We calculate effective hole mass, band gap and effective electron mass for 6 crystals of space group Pm-3m with PBE+D3(BJ), using PySCF 2.15.1, and list them below. All structures were relaxed with PBEsol before these calculations. The calculations do not produce the mean atomic mass. The formula determines it.

| crystal | hole mass (mₑ) | band gap (eV) | mean atomic mass (u) | electron mass (mₑ) |
|---|---|---|---|---|
| Li8SeO3 | 0.9 | 2.8 | 15.2 | 0.5 |
| Li8Se3O | 0.8 | 2.5 | 25.7 | 0.5 |
| Sr4TeS3 | 0.4 | 2.4 | 71.8 | 0.4 |
| Ba4SeS3 | 0.5 | 2.1 | 90.6 | 0.4 |
| Sr4Te3S | 0.3 | 2.0 | 95.7 | 0.3 |
| Ba4Se3S | 0.4 | 2.0 | 102.3 | 0.4 |

Of all entries, Li8SeO3 has the largest effective hole mass, 0.9 mₑ, and Sr4Te3S the smallest, 0.3 mₑ. Sorting by effective hole mass roughly sorts by effective electron mass too: the larger the effective hole mass, the larger the effective electron mass, on the whole.

With PBE+D3(BJ), calculated band gaps tend to fall below measured values.